In this example, SIESTA and PW91 were used to calculate the bulk modulus, density and volume per atom for 13 elemental crystals, and the results are collected in the table below.

| crystal | structure | bulk modulus (GPa) | density (g/cm³) | volume per atom (Å³) |
|---|---|---|---|---|
| Li | bcc | 13.47 | 0.6 | 19.91 |
| Ti | fcc | 107.92 | 4.6 | 17.38 |
| Ti | P6/mmm | 119.33 | 4.6 | 17.16 |
| Zr | P6/mmm | 99.06 | 6.6 | 23.05 |
| In | bcc | 32.22 | 6.8 | 28.24 |
| Mn | bcc | 247.09 | 8.3 | 10.95 |
| Nb | bcc | 175.47 | 8.5 | 18.14 |
| Ni | fcc | 221.74 | 9.0 | 10.77 |
| Ag | fcc | 90.51 | 9.9 | 18.07 |
| Pd | P6_3/mmc | 175.33 | 11.5 | 15.33 |
| Ta | bcc | 204.27 | 16.5 | 18.21 |
| Pt | fcc | 248.81 | 20.7 | 15.66 |
| Ir | fcc | 344.34 | 21.9 | 14.56 |

As a general pattern, the volume per atom tends to be smaller where the bulk modulus is higher. Some crystals may not follow it. Exceptions do occur, such as Ta compared with Ti (fcc). With 204.27 GPa against 107.92 GPa, Ta has the higher bulk modulus, but its volume per atom (18.21 Å³) is larger than that of Ti (fcc) (17.38 Å³). Another counterexample comes from Nb and Ti (P6/mmm). If you look at the bulk modulus, Nb has the higher value (175.47 GPa against 119.33 GPa). Now look at the volume per atom. Here Nb has 18.14 Å³ and Ti (P6/mmm) has 17.16 Å³, so the volume per atom of Nb is larger than that of Ti (P6/mmm). The highest bulk modulus belongs to Ir, at 344.34 GPa. At the other end sits Li, whose bulk modulus of 13.47 GPa is the lowest in the table.